Let's start with the table. It holds the surface energy, density of states near the Fermi level and work function of 9 films with (0001) faces, all computed with r2SCAN in VASP.

```
crystal         crystal structure    film  surface energy (J/m²)  DOS within 0.2 eV of the Fermi level (states/eV per atom)  work function (eV)
BaPb3(0001)                  R-3m  22.9 Å                  0.360                                                       0.45                3.02
NbSi2(0001)                P6_222   8.8 Å                  2.379                                                       0.74                3.99
PaPt3(0001)              P6_3/mmc   7.5 Å                  1.445                                                       0.92                4.19
Ga2InAu2(0001)           P6_3/mmc  19.3 Å                  0.814                                                       0.36                4.19
Ti4Al3(0001)               P6_3/m  11.2 Å                  1.889                                                       0.91                4.33
Hf(0001)                      hcp  12.5 Å                  1.963                                                       1.10                4.52
InNi3(0001)              P6_3/mmc   4.2 Å                  1.487                                                       0.82                4.59
HfNi3(0001)                  R-3m   6.3 Å                  2.397                                                       0.83                4.63
Ru(0001)                      hcp   6.4 Å                  2.714                                                       0.87                4.98
```

Of all the crystals here, Ru(0001) has the highest surface energy, at 2.714 J/m², and BaPb3(0001) has the lowest, at 0.360 J/m². Roughly speaking, the crystals that have the larger work function are also the ones with the higher surface energy, though there are exceptions. InNi3(0001) and NbSi2(0001) go against the trend. InNi3(0001) has the larger work function of the two (4.59 eV versus 3.99 eV), but its surface energy of 1.487 J/m² is lower than the 2.379 J/m² we get for NbSi2(0001).